Here we report the density of states near the Fermi level and mean nearest-neighbour distance for 8 crystals that contain tungsten, all calculated with PBE using Quantum ESPRESSO 7.5.

| crystal | structure | DOS within 0.2 eV of the Fermi level (states/eV per atom) | mean nearest-neighbour distance (Å) |
|---|---|---|---|
| CrWB2 | Amm2 | 0.6 | 2.034 |
| V2W3N5 | P-6m2 | 0.4 | 2.137 |
| Nb2V2WC5 | R-3m | 0.5 | 2.154 |
| CrWSiN | Pmm2 | 0.5 | 2.166 |
| NbW2C3 | P-6m2 | 0.4 | 2.210 |
| TaCo2W2 | I4/mmm | 1.1 | 2.586 |
| RuW3 | P2/m | 0.9 | 2.704 |
| TaW2 | P-3m1 | 0.4 | 2.780 |

In these data, the density of states near the Fermi level does not follow the mean nearest-neighbour distance in any clear way.